Films that contain gold: surface energy and mean nearest-neighbour distance

The table lists the surface energy and mean nearest-neighbour distance of 11 films that contain gold, calculated with PET-OMAD-S in UPET 0.3.1.

\begin{tabular}{lrrrr}
\hline
crystal & crystal structure & film & surface energy (J/m²) & mean nearest-neighbour distance (Å) \\
\hline
LuAuSn(110) & half-Heusler & 9.4 Å & 1.23 & 2.79 \\
AgAu2(010) & Immm & 8.2 Å & 1.18 & 2.84 \\
Ti3Au(111) & Cu3Au type & 7.0 Å & 1.90 & 2.81 \\
InAuSe2(11-20) & R3m & 4.3 Å & 0.09 & 2.50 \\
Ga2Au(111) & antifluorite & 3.5 Å & 0.61 & 2.56 \\
GaAu(001) & Pnma & 6.3 Å & 0.90 & 2.58 \\
CuAgAuSn(11-20) & P3m1 & 4.2 Å & 0.87 & 2.57 \\
AgAu(101) & P4/mmm & 14.1 Å & 0.99 & 2.85 \\
KAuS(100) & Cmcm & 9.4 Å & 0.18 & 2.58 \\
Au2SnTe3(100) & Imm2 & 6.8 Å & 0.21 & 2.70 \\
CuAuSn2(11-20) & P-3m1 & 8.5 Å & 0.86 & 2.64 \\
\hline
\end{tabular}

Looking across the table, surface energy and mean nearest-neighbour distance mostly move together, a higher surface energy usually meaning a larger mean nearest-neighbour distance. Despite a surface energy of 0.87 J/m², higher than the 0.21 J/m² of Au2SnTe3(100), CuAgAuSn(11-20) has a mean nearest-neighbour distance of 2.57 Å, which is smaller than the 2.70 Å of Au2SnTe3(100). In this set, the surface energy is highest for Ti3Au(111) (1.90 J/m²) and lowest for InAuSe2(11-20) (0.09 J/m²).